## Table of crystals that contain iron with their volumes per atom

For 19 crystals that contain iron, the table gives the volumes per atom that LDA calculations in VASP 6.6.1 yield. Unlike the other columns, the mean atomic mass comes from the formula alone, not from the calculations.

| crystal | structure | volume per atom (Å³) | mean atomic mass (u) |
|---|---|---|---|
| FePt3 | P4/mmm | 14.0 | 160 |
| ScTa2Fe | P4/mmm | 16.1 | 116 |
| Fe5Ni2Pt3 | P2/m | 12.1 | 98 |
| Zr6FeTe2 | P-62m | 20.1 | 95 |
| Fe2Pd3 | R-3m | 13.1 | 86 |
| Mn4Fe3Pt | I4/mmm | 10.5 | 73 |
| FeSe2 | Pnnm | 15.6 | 71 |
| Cs2GaFeS4 | C2 | 27.3 | 65 |
| Mn2Fe4CoNi | R3m | 10.3 | 56 |
| Ba3Fe2O6 | I4/mmm | 14.6 | 56 |
| MnFe | P4/mmm | 9.8 | 55 |
| Fe2Co5Ni2Si | P4/mmm | 9.8 | 55 |
| Lu2FeNi3B4C2 | C222 | 10.0 | 54 |
| Cr3Fe2 | C2/m | 10.6 | 54 |
| SrHfFe2O6 | P4/mmm | 9.8 | 47 |
| Fe4C | Pm-3m | 9.7 | 47 |
| Sr3Fe2O6 | I4/mmm | 12.6 | 43 |
| FeSi | CsCl type | 10.0 | 42 |
| Fe3RuC4 | R3 | 8.6 | 40 |

The volume per atom and the mean atomic mass tend to rise together: a larger volume per atom usually comes with a higher mean atomic mass. Compare Sr3Fe2O6 with MnFe: the volume per atom is 12.6 Å³ for Sr3Fe2O6 and 9.8 Å³ for MnFe, while the mean atomic mass is 43 u and 55 u. So the crystal with the larger volume per atom here has the lower mean atomic mass. Another exception comes from Cs2GaFeS4 and FePt3. The volume per atom of Cs2GaFeS4 is larger (27.3 Å³ versus 14.0 Å³), yet Cs2GaFeS4 has a lower mean atomic mass than FePt3, with 65 u compared with 160 u.